Crystals that contain aluminium, with Fermi velocity and density of states near the Fermi level

We calculated the Fermi velocity and density of states near the Fermi level of 7 crystals that contain aluminium with LDA, using Elk. The table collects the results. All structures were first relaxed with PBE. The calculations here then started from them. Mean atomic mass comes straight from the formula, not from the calculations.

| crystal | structure | mean atomic mass (u) | mean Fermi velocity (×10⁵ m/s) | DOS within 0.2 eV of the Fermi level (states/eV per atom) |
|---|---|---|---|---|
| MgAl | R-3m | 25.64 | 11.838 | 0.4 |
| Al2Pd | antifluorite | 53.46 | 10.476 | 0.4 |
| AlAg | Pmmn | 67.43 | 9.137 | 0.2 |
| ScAl | CsCl type | 35.97 | 4.429 | 0.4 |
| TiAl2 | Immm | 33.94 | 3.147 | 1.0 |
| AlFe3 | Fm-3m | 48.63 | 2.376 | 0.9 |
| Mn3Al | Fm-3m | 47.95 | 1.727 | 1.6 |

Crystals with a higher Fermi velocity mostly have a lower density of states near the Fermi level. AlAg and MgAl are one counterexample. The Fermi velocity of MgAl (11.838 ×10⁵ m/s) is higher than that of AlAg (9.137 ×10⁵ m/s), but the density of states near the Fermi level of MgAl (0.4 states/eV per atom) is higher than that of AlAg (0.2 states/eV per atom). The Fermi velocity ranges from 1.727 ×10⁵ m/s for Mn3Al up to 11.838 ×10⁵ m/s for MgAl.